# The formation energy, mean nearest-neighbour distance and band gap of crystals of space group P3m1

Each row of the table is one of 6 crystals of space group P3m1. The formation energy, mean nearest-neighbour distance and band gap are given for each. The calculations used rSCAN and were run in VASP 6.6.1.

| crystal | formation energy (eV/atom) | mean nearest-neighbour distance (Å) | band gap (eV) |
|---|---|---|---|
| InAlSb2 | -0.233 | 2.72 | 0.797 |
| Ge3Pb | 0.217 | 2.54 | 0.000 |
| TaNbCN | -0.861 | 2.22 | 0.000 |
| Ga3As2P | -0.473 | 2.41 | 1.248 |
| Al3As2P | -0.677 | 2.41 | 1.710 |
| In3As2P | -0.373 | 2.60 | 0.300 |

Now follow one group of the periodic table: Al3As2P 1.710 eV, Ga3As2P 1.248 eV, In3As2P 0.300 eV. Only one element changes, moving down the group. The band gap falls at each step. In this table, knowing the formation energy of a crystal tells you little about its band gap. The two are not clearly linked.